### Calculated change in volume per atom, distance to the site's neighbours and substitution energy for antimony-doped crystals

The table below covers 10 antimony-doped crystals. The change in volume per atom, distance to the site's neighbours and substitution energy in it were calculated with PBE, using GPAW.

| crystal | crystal structure | defect | change in volume (%) | mean distance to neighbours (Å) | substitution energy (eV) |
|---|---|---|---|---|---|
| SiC | P6_3mc | Sb-doped, cell of 32 atoms | 2.9 | 2.0748 | 4.668 |
| CaZn2As2 | P-3m1 | Sb-doped, cell of 30 atoms | 4.1 | 2.8359 | 2.533 |
| AlInS3 | R3c | Sb-doped, cell of 30 atoms | 4.3 | 2.8406 | 2.518 |
| Ir2P | antifluorite | Sb-doped, cell of 24 atoms | 3.5 | 2.5718 | 2.349 |
| Sc2MnSe4 | I4_1/amd | Sb-doped, cell of 28 atoms | 2.6 | 2.7343 | 1.685 |
| BeSnAs2 | R3m | Sb-doped, cell of 28 atoms | 0.4 | 2.6759 | 0.879 |
| SiGe | P3m1 | Sb-doped, cell of 32 atoms | 1.8 | 2.6007 | 0.867 |
| Si6GeSn | P-42m | Sb-doped, cell of 32 atoms | 1.1 | 2.6209 | 0.857 |
| BaSi2 | P4_132 | Sb-doped, cell of 24 atoms | 3.1 | 2.7515 | 0.028 |
| Li6LaYBi4 | P2/m | Sb-doped, cell of 24 atoms | −0.8 | 3.0841 | −0.401 |

If you sort by substitution energy, you'll see that the change in volume per atom mostly goes up along with it, so a higher substitution energy tends to come with a larger change in volume per atom. Against the trend, Sb-doped BeSnAs2 has a higher substitution energy than Sb-doped BaSi2, 0.879 eV against 0.028 eV, and a change in volume per atom that is smaller, 0.4 % against 3.1 %.

Going by the trend, Sb-doped SiC has the higher substitution energy, 4.668 eV against 2.518 eV for Sb-doped AlInS3, so one would expect the usual ordering in change in volume per atom. It does not hold here either, since 2.9 % for Sb-doped SiC is smaller than 4.3 % for Sb-doped AlInS3. The substitution energy spans from −0.401 eV for Sb-doped Li6LaYBi4 up to 4.668 eV for Sb-doped SiC.

These are neutral defects. Their energies are given for exchanging atoms with the pure elements.